The elastic constant C44, Young's modulus, minimum optical phonon frequency and maximum zone-centre phonon frequency without LO shift of crystals that contain gallium from calculation

Calculations with PET-OMAD-S in UPET gave the elastic constant C44, Young's modulus, minimum optical phonon frequency and maximum zone-centre phonon frequency without LO shift for 14 crystals that contain gallium, which are tabulated below.

| crystal | structure | C44 (GPa) | Young's modulus (GPa) | min. optical phonon at Γ (cm⁻¹) | max. phonon at Γ, no LO shift (cm⁻¹) |
|---|---|---|---|---|---|
| Ga5AsP4 | R3m | 39 | 110 | 48.41 | 370 |
| AlGa2AsP2 | I-4m2 | 56 | 107 | 79.72 | 427 |
| Ga2BP3 | P3m1 | 53 | 144 | 73.52 | 710 |
| Ga6SbAs2P3 | P3m1 | 30 | 91 | 33.58 | 356 |
| MgGa3Pt | I4mm | 33 | 73 | 103.34 | 258 |
| Ga2In5N7 | R3m | 48 | 151 | 40.00 | 652 |
| AlGa2Sb2P | P3m1 | 26 | 74 | 40.66 | 339 |
| LiGa3 | Cu3Au type | 14 | 46 | 90.97 | 329 |
| AlGa4Sb5 | I-4m2 | 35 | 68 | 43.89 | 327 |
| ZnGa2Te4 | I-4 | 28 | 51 | 57.90 | 213 |
| Al4Ga2As3N3 | P3m1 | 27 | 79 | 33.40 | 697 |
| GaIn2Sb3 | P3m1 | 20 | 56 | 34.23 | 201 |
| Al2Ga2InAs5 | I-4m2 | 43 | 84 | 47.39 | 369 |
| Sc3GaInN5 | R3m | 80 | 252 | 85.28 | 655 |

The calculations placed Sc3GaInN5 at the top of the range in Young's modulus, with 252 GPa, and LiGa3 at the bottom, with 46 GPa. A higher elastic constant C44 was, as a rule, accompanied by a higher Young's modulus. The comparison of AlGa4Sb5 with Al4Ga2As3N3 ran counter to this: an elastic constant C44 of 35 GPa against 27 GPa came with a Young's modulus of 68 GPa against 79 GPa, so the Young's modulus of AlGa4Sb5 was lower. Grouping the crystals showed a mean Young's modulus of 161 GPa for the 3 that contain nitrogen, against 82 GPa for all others.